For 11 crystals of space group Pm, we worked out the volume per atom and density. The method was PET-OMat-S, and the program was UPET. The table shows the values. The mean atomic mass is not a calculated result. It follows from the formula.

| crystal | volume per atom (Å³) | density (g/cm³) | mean atomic mass (u) |
|---|---|---|---|
| CrOsSb3As | 21.2 | 8.9 | 114 |
| TiAl2Co2W | 13.4 | 8.3 | 67 |
| ZrNb3Si4 | 16.1 | 6.2 | 60 |
| Ga3InN4 | 12.8 | 6.2 | 48 |
| In4SbAs2N | 27.1 | 5.7 | 93 |
| HfSi5Ge3C3 | 15.6 | 5.1 | 48 |
| HfSi3Ge2N8 | 12.4 | 5.0 | 37 |
| Zn3CdSe2S2 | 23.3 | 4.7 | 66 |
| AlGaIn2As3P | 25.7 | 4.7 | 73 |
| Al7GaN8 | 10.8 | 3.6 | 23 |
| Si13Ge3 | 20.9 | 2.9 | 36 |

The largest volume per atom belongs to In4SbAs2N, with 27.1 Å³. The smallest volume per atom belongs to Al7GaN8, with 10.8 Å³. In most cases, a larger volume per atom goes with a higher mean atomic mass. There may be exceptions. The trend does not hold for Si13Ge3 and TiAl2Co2W. Si13Ge3 has a volume per atom of 20.9 Å³ and TiAl2Co2W one of 13.4 Å³. Still, the mean atomic mass of Si13Ge3 is lower: 36 u against 67 u. Of the crystals in the table, 3 contain arsenic. On average, their volume per atom is 24.7 Å³. For the remaining ones it is 15.7 Å³.